A table of minimum optical phonon frequency and electronic permittivity for crystals of space group R-3c that contain oxygen

Here are the minimum optical phonon frequency and electronic permittivity I calculated for 12 crystals of space group R-3c that contain oxygen, using PBE as implemented in Quantum ESPRESSO.

<table>
<tr><th>crystal</th><th>min. optical phonon at Γ (cm⁻¹)</th><th>electronic relative permittivity</th></tr>
<tr><td>GaBO3</td><td>205.1</td><td>3.7</td></tr>
<tr><td>MgCO3</td><td>199.4</td><td>2.8</td></tr>
<tr><td>Sc2O3</td><td>195.0</td><td>4.7</td></tr>
<tr><td>ScBO3</td><td>182.5</td><td>3.9</td></tr>
<tr><td>InBO3</td><td>148.0</td><td>3.7</td></tr>
<tr><td>Y2O3</td><td>143.4</td><td>4.1</td></tr>
<tr><td>Ga2O3</td><td>143.3</td><td>4.6</td></tr>
<tr><td>ZnCO3</td><td>138.3</td><td>3.4</td></tr>
<tr><td>LiNO3</td><td>115.6</td><td>2.6</td></tr>
<tr><td>CdCO3</td><td>92.8</td><td>3.4</td></tr>
<tr><td>LaAlO3</td><td>33.5</td><td>4.7</td></tr>
<tr><td>AgNO3</td><td>28.2</td><td>3.5</td></tr>
</table>

As far as this table goes, the electronic permittivity shows no clear dependence on the minimum optical phonon frequency. The highest minimum optical phonon frequency belongs to GaBO3 and the lowest minimum optical phonon frequency belongs to AgNO3, with values of 205.1 cm⁻¹ and 28.2 cm⁻¹.